**Formation energy and density computed for crystals that contain aluminium**

Calculations with PBEsol in VASP 6.6.1 were carried out for 7 crystals that contain aluminium, and the resulting formation energy and density are tabulated below.

```
crystal      structure  formation energy (eV/atom)  density (g/cm³)
YSc4AlIn2N8         Pm                       -1.32            5.698
Al2BN3          Cmc2_1                       -1.32            3.383
Al5InN6         P4/mmm                       -1.02            5.037
Al4CoNiIr2      P4/mmm                       -0.77           10.036
InAlN2            Pmmn                       -0.49            6.716
AlAgAu5Sn          R3m                       -0.10           14.624
Ta6AlNi           Pm-3                       -0.07           14.705
```

Crystals with a higher density tend to have a higher formation energy as well. This does not hold for YSc4AlIn2N8 and Al5InN6. The density of YSc4AlIn2N8 is higher, 5.698 g/cm³ against 5.037 g/cm³, while its formation energy is lower, -1.32 eV/atom against -1.02 eV/atom. Among the crystals listed, the density is highest for Ta6AlNi at 14.705 g/cm³ and lowest for Al2BN3 at 3.383 g/cm³.